Point defects in crystals that contain zirconium, density of states near the Fermi level, outward shift of the neighbours and defect formation energy

Computed with PBEsol (GPAW): density of states near the Fermi level, outward shift of the neighbours and defect formation energy for 12 point defects in crystals that contain zirconium.

```
crystal      crystal structure                                                    defect  DOS within 0.4 eV of the Fermi level (states/eV per atom)  mean outward shift of neighbours (Å)  defect formation energy (eV)
ZrHf2TeSe5                   –  Zr-on-Se antisite (site 4 of 5), sheet, cell of 27 atoms                                                        0.4                                  0.11                          4.32
ZrHfTiN3                  P3m1                              Hf vacancy, cell of 23 atoms                                                        0.3                                  0.08                          3.26
Zr2As3Se                  P4mm                As vacancy (5-fold site), cell of 23 atoms                                                        0.3                                  0.07                          2.58
ZrTa2C3                  P-3m1       C vacancy (next to 3 Ta and 3 Zr), cell of 23 atoms                                                        0.3                                  0.06                          1.12
Ca3Zr3Sn2C2              P-4m2         Sn-on-Zr antisite (site 2 of 2), cell of 30 atoms                                                        0.4                                  0.02                          1.69
ZrAl2Ga                 I4/mmm                       Al-on-Zr antisite, cell of 36 atoms                                                        0.3                                  0.00                          2.89
ZrMo2              cubic Laves                              Zr vacancy, cell of 23 atoms                                                        0.8                                 -0.01                          5.69
ZrSi                      Cmcm                              Si vacancy, cell of 23 atoms                                                        0.5                                 -0.02                          3.12
ZrTi3N4                  Pm-3m                              Zr vacancy, cell of 31 atoms                                                        0.4                                 -0.03                          4.10
ZrGeSb                  P4/nmm                              Zr vacancy, cell of 23 atoms                                                        0.5                                 -0.04                          4.09
ZrVAl6                  P4/mmm                              Zr vacancy, cell of 31 atoms                                                        0.6                                 -0.07                          1.91
ZrTiGe2                   Pmma                              Ti vacancy, cell of 31 atoms                                                        0.6                                 -0.09                          1.86
```

The outward shift of the neighbours and the density of states near the Fermi level tend to move in opposite directions: larger outward shift of the neighbours, lower density of states near the Fermi level. An exception: the Zr-on-Se antisite in ZrHf2TeSe5 has a larger outward shift of the neighbours than the Al-on-Zr antisite in ZrAl2Ga (0.11 Å, 0.00 Å), and still its density of states near the Fermi level is higher (0.4 states/eV per atom, 0.3 states/eV per atom). The Zr vacancy in ZrMo2 and the Zr vacancy in ZrGeSb also break the trend: the Zr vacancy in ZrMo2 has the larger outward shift of the neighbours (-0.01 Å against -0.04 Å), yet its density of states near the Fermi level is higher (0.8 states/eV per atom against 0.5 states/eV per atom). The Zr-on-Se antisite in ZrHf2TeSe5 has the largest outward shift of the neighbours (0.11 Å), the Ti vacancy in ZrTiGe2 the smallest (-0.09 Å). The defects are neutral, and their energies are for atoms exchanged with the pure elements.